### Comparison of crystals of space group P4/mmm by longitudinal speed of sound, Debye temperature and Young's modulus

Here you will find 11 crystals of space group P4/mmm with their longitudinal speed of sound, Debye temperature and Young's modulus, each value calculated using r2SCAN as implemented in VASP.

| crystal | longitudinal speed of sound (km/s) | elastic Debye temperature (K) | Young's modulus (GPa) |
|---|---|---|---|
| LaAu3 | 2.8 | 115 | 35.1 |
| NiAu2Sn | 3.5 | 163 | 61.5 |
| MgCd | 3.4 | 176 | 31.3 |
| CuPbPF | 3.9 | 266 | 83.0 |
| Cd3BN3 | 4.9 | 317 | 95.0 |
| Li6BiAs | 4.2 | 341 | 67.3 |
| CuSnPF | 4.9 | 352 | 107.3 |
| CuGePF | 5.5 | 426 | 131.3 |
| Zr2BC | 7.6 | 617 | 306.8 |
| Zr2CO | 7.7 | 636 | 348.4 |
| TiGaN2 | 8.3 | 740 | 356.4 |

The longitudinal speed of sound spans a range from 2.8 km/s for LaAu3 up to 8.3 km/s for TiGaN2, which mark the lowest and highest values in the set. The Young's modulus mostly follows the longitudinal speed of sound. Crystals whose longitudinal speed of sound is higher generally show a higher Young's modulus. MgCd runs against this trend. Its longitudinal speed of sound is higher than that of LaAu3 (3.4 km/s against 2.8 km/s), yet its Young's modulus is lower (31.3 GPa against 35.1 GPa).